### Computed work function and density of states near the Fermi level for a set of films with (001) faces

This table contains 13 films with (001) faces. Their work function and density of states near the Fermi level were not taken from experiment but calculated with PW91 in SIESTA. These calculations were performed on structures that had already been relaxed at the PBE level.

```
crystal,crystal structure,film,work function (eV),DOS within 0.2 eV of the Fermi level (states/eV per atom)
W3Si4As2(001),–,"12 Å, As at the surface",4.9,0.7
NiSi(001),P2_13,9.0 Å,4.6,0.3
FeMo2(001),Fmmm,19.3 Å,4.6,0.8
CoPd(001),Fd-3m,7.5 Å,4.6,1.3
TaW2(001),Fmmm,20.4 Å,4.5,0.6
W3Si4Ge2(001),–,"12 Å, Ge at the surface",4.4,0.6
WSi2(001),–,"12 Å, Si at the surface",4.4,0.5
Ni3Sn2(001),Pnma,12.3 Å,4.4,0.7
InTe(001),rock salt,12.6 Å,4.4,0.4
HfSi2(001),Cmcm,5.5 Å,4.2,0.5
Ni3Sn4(001),C2/m,15.3 Å,4.1,0.6
Ti3Sn(001),Cmcm,9.5 Å,3.9,1.4
Fe2Co3(001),I4/mmm,14.2 Å,3.7,0.7
```

When the crystals are ordered by work function, the values of the density of states near the Fermi level show no clear trend. Averaged over the 3 crystals that contain tin, the work function is 4.1 eV. For the other crystals the average is 4.4 eV.